### Crystals that contain arsenic and their band gap, effective electron mass and effective hole mass

I ran TPSS calculations in VASP 6.6.1 for 17 crystals that contain arsenic. The table gives their band gap, effective electron mass and effective hole mass. I took structures that had already been relaxed with r2SCAN. The mean atomic mass was not calculated. It is read off from the formula of each crystal.

| crystal | band gap (eV) | electron mass (mₑ) | mean atomic mass (u) | hole mass (mₑ) |
|---|---|---|---|---|
| Al5Ga3Sb3As5 (Cm) | 0.4 | 0.061 | 67.7 | 0.149 |
| Al5Ga3Sb7As (P1) | 0.4 | 0.053 | 79.5 | 0.116 |
| TaNb2AsO10 (Pm) | 0.5 | 0.771 | 43.0 | 1.685 |
| Al8SbAs4PN2 (Fmm2) | 0.6 | 0.140 | 43.5 | 0.295 |
| Al5InSb2As4 (Pm) | 0.8 | 0.137 | 66.1 | 0.200 |
| Al2Ga2SbAs2P (Aem2) | 0.8 | 0.150 | 62.0 | 0.189 |
| Ga5As4P (R3m) | 0.8 | 0.053 | 67.9 | 0.120 |
| Al5Ga3Sb2As6 (Cm) | 0.8 | 0.090 | 64.8 | 0.164 |
| Al2Ga2SbAs2P (Ama2) | 0.8 | 0.150 | 62.0 | 0.182 |
| Al2Ga3InAs5P (Cm) | 0.8 | 0.063 | 65.3 | 0.147 |
| Al5InSb5As (Pm) | 0.9 | 0.102 | 77.8 | 0.170 |
| Al5InSbAs5 (Pm) | 1.0 | 0.194 | 62.2 | 0.237 |
| Ag3AsS3 (R3c) | 1.1 | 0.449 | 70.7 | 0.557 |
| Al3Ga2InAs5P (Cm) | 1.2 | 0.090 | 61.7 | 0.191 |
| Al5Ga3As8 (Cm) | 1.2 | 0.100 | 59.0 | 0.186 |
| Al2AsP (F-43m) | 1.5 | 0.312 | 40.0 | 0.300 |
| CsHgAs3O6 (R3) | 1.7 | 1.024 | 59.5 | 0.948 |

Crystals with a larger effective hole mass mostly have a larger effective electron mass as well. It is a tendency, not a strict rule. Against this, Al3Ga2InAs5P has a larger effective hole mass than Al2Ga2SbAs2P (Ama2) (0.191 mₑ against 0.182 mₑ). Its effective electron mass, 0.090 mₑ, is smaller than that of Al2Ga2SbAs2P (Ama2), 0.150 mₑ. The 13 crystals that contain aluminium have a mean effective electron mass of 0.126 mₑ. The others average 0.574 mₑ.